**Lattice parameter a, elastic constant C11, heat capacity at 300 K and basal-plane thermal expansion coefficient at 300 K of crystals of the NiAs type**

Each row of the table belongs to one of 14 crystals of the NiAs type and shows its lattice parameter a, elastic constant C11, heat capacity at 300 K and basal-plane thermal expansion coefficient at 300 K, as VASP 6.6.1 calculates them with PBEsol.

```
crystal   a (Å)  C11 (GPa)  isobaric heat capacity at 300 K (J/(K·mol of atoms))  basal-plane thermal expansion coefficient at 300 K (×10⁻⁶/K)
CdSe     3.9929       91.5                                                  25.5                                                          17.7
PtPb     4.3044      139.3                                                  25.4                                                          17.4
PtBi     4.3662      155.3                                                  25.3                                                          12.6
PdTe     4.1578      152.5                                                  25.3                                                          12.4
RhBi     4.1137      177.3                                                  25.2                                                          12.1
NiTe     3.9713      180.5                                                  25.2                                                          12.8
RhTe     4.0102      195.9                                                  25.2                                                          14.4
CoTe     3.8521      219.8                                                  25.0                                                          15.1
CdS      3.8149      110.5                                                  24.6                                                          15.9
NiSb     3.9136      196.9                                                  24.6                                                          11.6
CoSb     3.8222      229.8                                                  24.4                                                           9.8
TiS      3.2082      225.1                                                  22.2                                                          13.4
VP       3.0846      244.2                                                  21.5                                                           9.5
TiO      2.7482      423.9                                                  20.1                                                          14.8
```

Crystals with a larger lattice parameter a mostly have a higher heat capacity at 300 K as well. PtBi runs against this tendency: its lattice parameter a is larger than that of CdSe (4.3662 Å against 3.9929 Å), yet its heat capacity at 300 K is lower (25.3 J/(K·mol of atoms) against 25.5 J/(K·mol of atoms)). Of all entries, PtBi has the largest lattice parameter a, at 4.3662 Å, and TiO the smallest lattice parameter a, at 2.7482 Å.